The table below lists the maximum zone-centre phonon frequency without LO shift and lattice parameter a of 9 crystals of space group P2/m that contain bromine. All values were calculated with PBE+D3(BJ) in the unnamed plane-wave code.

```
crystal    max. phonon at Γ, no LO shift (cm⁻¹)  a (Å)
TaPBr8                                      257  5.965
TaAsBr8                                     247  6.030
Lu2PBrCl2                                   374  6.040
Sc2PBrCl2                                   429  6.054
InCuBr4                                     200  6.155
TaSbBr8                                     245  6.161
TaBiBr8                                     246  6.211
CaCdBr4                                     224  6.302
Al2PBrCl2                                   539  6.674
```

For this set of crystals, knowing the maximum zone-centre phonon frequency without LO shift says little about the lattice parameter a.